**Table of change in volume per atom and distance to the site's neighbours for point defects in crystals that contain tungsten**

Values of change in volume per atom and distance to the site's neighbours for 11 point defects in crystals that contain tungsten. They were calculated in UPET with PET-OMAD-S.

\begin{tabular}{lrrrr}
\hline
crystal & crystal structure & defect & change in volume (\%) & mean distance to neighbours (Å) \\
\hline
CrAl10W & P312 & Zn-doped, cell of 36 atoms & 0.0 & 2.7680 \\
W & bcc & Mo-doped, cell of 32 atoms & -0.1 & 2.7303 \\
WSiGe & I4mm & 20\% Ta & 1.3 & 2.6820 \\
WSi2 & Immm & In-doped, −0.5\% biaxial strain in the (100) plane, cell of 27 atoms & 1.3 & 2.6740 \\
W2MoSi4Ge2 & C2 & Al-doped, cell of 27 atoms & 0.4 & 2.6637 \\
W2MoN3 & P-62c & V-doped, cell of 36 atoms & -0.9 & 2.1533 \\
RuWN & P4/nmm & 25\% C & 0.5 & 2.1296 \\
WO3 & P4/nmm & 25\% Ta & 1.8 & 1.9371 \\
WMoO6 & P4/nmm & Nb-doped, cell of 32 atoms & 1.0 & 1.9228 \\
HfWO5 & Pm & 5\% N, +2\% biaxial strain in the (100) plane & 0.2 & 1.8785 \\
RuWO5 & Amm2 & 10\% N & -0.2 & 1.8504 \\
\hline
\end{tabular}

The distance to the site's neighbours of Zn-doped CrAl10W is 2.7680 Å, the largest here. The distance to the site's neighbours of RuWO5 with 10% N is 1.8504 Å, the smallest here. Change in volume per atom says little about distance to the site's neighbours in this set. No clear pattern shows.